**Computed electron affinity, ionisation energy and band gap of some sheets that contain oxygen**

Using VASP, the electron affinity, ionisation energy and band gap of 15 sheets that contain oxygen were calculated with r2SCAN+rVV10. The results are set out in the table below. Before these calculations, the structures were relaxed with PBE+D3(BJ).

```
crystal          form  electron affinity (eV)  ionisation energy (eV)  band gap (eV)
Sb2Te2O      2 layers                    4.16                   4.679          0.515
SnPbO2       4 layers                    2.51                   3.418          0.910
WMoO4        2 layers                    5.65                   6.708          1.054
Tl2O         4 layers                    3.82                   4.877          1.059
CuH2SO5      2 layers                    6.24                   7.634          1.392
MgSn2O3      2 layers                    3.24                   4.827          1.585
BiIO         3 layers                    4.74                   6.614          1.873
SnO          3 layers                    3.33                   5.290          1.955
MnC2O6   single layer                    6.84                   8.883          2.045
MgPbO2       2 layers                    1.96                   4.544          2.584
PbO          2 layers                    2.23                   4.957          2.726
InClO        2 layers                    4.95                   8.011          3.058
Si2CO2       3 layers                    4.24                   7.432          3.194
Mg4H2O5  single layer                    0.60                   3.888          3.289
AlHO2        2 layers                    0.88                   6.061          5.185
```

No crystal in the table exceeds MnC2O6 in electron affinity, which reaches 6.84 eV there, and none falls below Mg4H2O5, at 0.60 eV. As a rule, though not always, the crystals whose ionisation energy is higher are also those whose electron affinity is larger. The tendency has exceptions. One is AlHO2, which has a higher ionisation energy than Sb2Te2O (6.061 eV against 4.679 eV) but an electron affinity of 0.88 eV, smaller than the 4.16 eV of Sb2Te2O. The mean electron affinity is 1.93 eV for the 3 crystals that contain magnesium and 4.13 eV for the rest of the table.